Calculations with PBE+D3(BJ) in VASP gave the distance to the site's neighbours and change in volume per atom listed here for 17 point defects in crystals that contain selenium.

```
crystal     crystal structure                                                                defect  mean distance to neighbours (Å)  change in volume (%)
Hf3Se5S                  P3m1                                                                20% As                             2.73                 -3.05
WMoTe2Se2                P3m1                                            As-doped, cell of 24 atoms                             2.58                 -1.88
PtSnSe4                 P-3m1                                            In-doped, cell of 24 atoms                             2.74                 -1.67
ZrHf2Se3S3               P3m1                                                              12.5% Nb                             2.57                 -1.06
HfSe2               CdI2 type                                            Sb-doped, cell of 27 atoms                             2.88                 -0.91
Pt3TeSe5                 P3m1                                                                  5% P                             2.44                 -0.83
W2SeS3                   P3m1                                                               8.33% P                             2.41                 -0.60
Sb2Te2Se                 C2/m                                            Bi-doped, cell of 30 atoms                             3.12                 -0.60
Hf2SeS3                  P3m1  Nb-doped, −1.5% biaxial strain in the (0001) plane, cell of 24 atoms                             2.50                 -0.58
TaWSe2S2                 P3m1                                                               12.5% P                             2.44                  0.03
Al2SeS                   P3m1                                            Br-doped, cell of 48 atoms                             2.65                  0.22
WMoSe3S                  P3m1                                                                25% Nb                             2.57                  0.60
Mo2SeS3                  Pmm2                                            Sb-doped, cell of 24 atoms                             2.76                  1.21
CrWSe2S2                 P3m1    Sb-doped, −2% biaxial strain in the (0001) plane, cell of 24 atoms                             2.65                  1.57
ZrSnSe2S2                P2/m                         25% Cl, +3% biaxial strain in the (100) plane                             2.79                  2.24
VWSe4                   P-6m2                                            Sc-doped, cell of 24 atoms                             2.61                  2.27
Hf2TeSe2S                P3m1                                             I-doped, cell of 24 atoms                             2.94                  3.26
```

Within this table, the change in volume per atom does not follow the distance to the site's neighbours in any clear way.